We calculated the minimum direct gap and density of 12 crystals that contain selenium with AM05. The runs were done in VASP. The table shows the results.

| crystal | minimum direct gap (eV) | density (g/cm³) |
|---|---|---|
| Y2MgSe4 (spinel) | 1.27 | 4.4 |
| BaSe3 (P-42_1m) | 1.05 | 5.6 |
| SrMgSe2 (P4/mmm) | 0.91 | 4.3 |
| Cd5Se2S3 (I-4m2) | 0.81 | 5.1 |
| Ta3VSe10 (Amm2) | 0.26 | 5.2 |
| CdSe (zinc blende) | 0.56 | 5.6 |
| HfSn3Se2S6 (Cm) | 0.46 | 5.1 |
| AlAgSe2 (I-42d) | 1.15 | 5.0 |
| KLiSe (P4/nmm) | 2.65 | 2.8 |
| LiInSeS (I2_12_12_1) | 1.96 | 3.9 |
| Rb2Se (antifluorite) | 2.23 | 3.2 |
| GeSe (R3m) | 0.34 | 5.7 |

Crystals with a higher density mostly have a smaller minimum direct gap. The tendency does not hold for BaSe3 and HfSn3Se2S6. The density of BaSe3 is higher (5.6 g/cm³, against 5.1 g/cm³ for HfSn3Se2S6). Its minimum direct gap is larger (1.05 eV, against 0.46 eV). The density ranges from 2.8 g/cm³ for KLiSe to 5.7 g/cm³ for GeSe.